Using PBEsol in Quantum ESPRESSO 7.5, we obtain the birefringence, band gap and electronic permittivity of 11 crystals of three elements. The table below lists the results. For the structures, we rely on a prior relaxation with PBE. We take the mean atomic mass directly from the formula rather than from the calculations.

| crystal | structure | birefringence, extraordinary less ordinary index | mean atomic mass (u) | band gap (eV) | electronic relative permittivity |
|---|---|---|---|---|---|
| AsH4F | P6_3mc | 0.084 | 16.33 | 4.983 | 1.6 |
| TiSiO4 | F-43m | 0.000 | 23.32 | 4.042 | 2.6 |
| Li2ZrF6 | P-31m | 0.012 | 24.34 | 6.678 | 2.3 |
| Mg3ZnO4 | P-43m | 0.000 | 25.29 | 2.569 | 3.4 |
| KNbO3 | R3m | -0.124 | 36.00 | 2.416 | 5.2 |
| Mg4HfN4 | P-43m | 0.000 | 36.86 | 2.240 | 5.7 |
| KIO3 | R3m | -0.134 | 42.80 | 2.511 | 3.5 |
| BaTiO3 | P4mm | -0.216 | 46.64 | 1.773 | 5.9 |
| HfSnO4 | F-43m | 0.000 | 60.20 | 3.697 | 2.3 |
| BaBrCl | P4/nmm | 0.021 | 84.23 | 4.282 | 3.4 |
| HfPtSi | half-Heusler | 0.000 | 133.89 | 1.249 | 15.6 |

The birefringence is highest for AsH4F, at 0.084, and lowest for BaTiO3, at -0.216. The band gap and the birefringence largely go together: a larger band gap usually comes with a higher birefringence. The tendency does not hold for KIO3 and HfPtSi. With 2.511 eV against 1.249 eV, KIO3 has the larger band gap, yet its birefringence is lower: -0.134 against 0.000. Averaged over the 6 crystals that contain oxygen, the birefringence is -0.079, compared with 0.023 for the rest.